Computed band gap and volume per atom of crystals of space group P2_1/c

For 7 crystals of space group P2_1/c I ran PBE+D3(BJ) calculations in GPAW 26.7.0. The table gives the resulting band gap and volume per atom. The mean atomic mass is not computed. I derived it from the formula.

| crystal | band gap (eV) | volume per atom (Å³) | mean atomic mass (u) |
|---|---|---|---|
| CuTe2I | 0.720 | 29.48 | 111.4 |
| BiBr3 | 2.664 | 35.62 | 112.2 |
| CuTe2Cl | 0.491 | 25.99 | 88.5 |
| SbTeI | 0.852 | 36.21 | 125.4 |
| CuTe2Br | 0.645 | 27.49 | 99.7 |
| BiSe | 0.000 | 29.62 | 144.0 |
| CrF2 | 0.793 | 13.22 | 30.0 |

A higher mean atomic mass tends to go with a larger volume per atom, though not in every case. Compare BiSe and BiBr3. The mean atomic mass of BiSe is higher (144.0 u against 112.2 u), but its volume per atom, 29.62 Å³, is smaller than that of BiBr3, 35.62 Å³. Of all entries, SbTeI has the largest volume per atom (36.21 Å³) and CrF2 the smallest (13.22 Å³). Along the group series CuTe2Cl 25.99 Å³, CuTe2Br 27.49 Å³, CuTe2I 29.48 Å³, the volume per atom grows without a break.